This table holds minimum direct gap, density and mean nearest-neighbour distance of 7 crystals of space group Pnma that contain oxygen, each computed with r2SCAN+D3(BJ) using the unnamed plane-wave code.

```
crystal	minimum direct gap (eV)	density (g/cm³)	mean nearest-neighbour distance (Å)
H4CN2O	5.8	1.57	1.074
CO	6.2	1.12	1.127
CO2	7.4	1.74	1.160
Ba2SiO4	5.4	5.51	1.925
HgO	2.0	11.06	2.031
LaScO3	4.5	5.83	2.150
BiBrO	3.3	7.73	2.460
```

The minimum direct gap tends to fall as the density rises, with some exceptions. CO2 and H4CN2O run against this: CO2 has the higher density (1.74 g/cm³ against 1.57 g/cm³), yet its minimum direct gap is larger, 7.4 eV against 5.8 eV. The minimum direct gap ranges from 2.0 eV for HgO to 7.4 eV for CO2. Averaged over the 3 crystals that contain carbon, the minimum direct gap is 6.5 eV, against 3.8 eV for the remaining ones.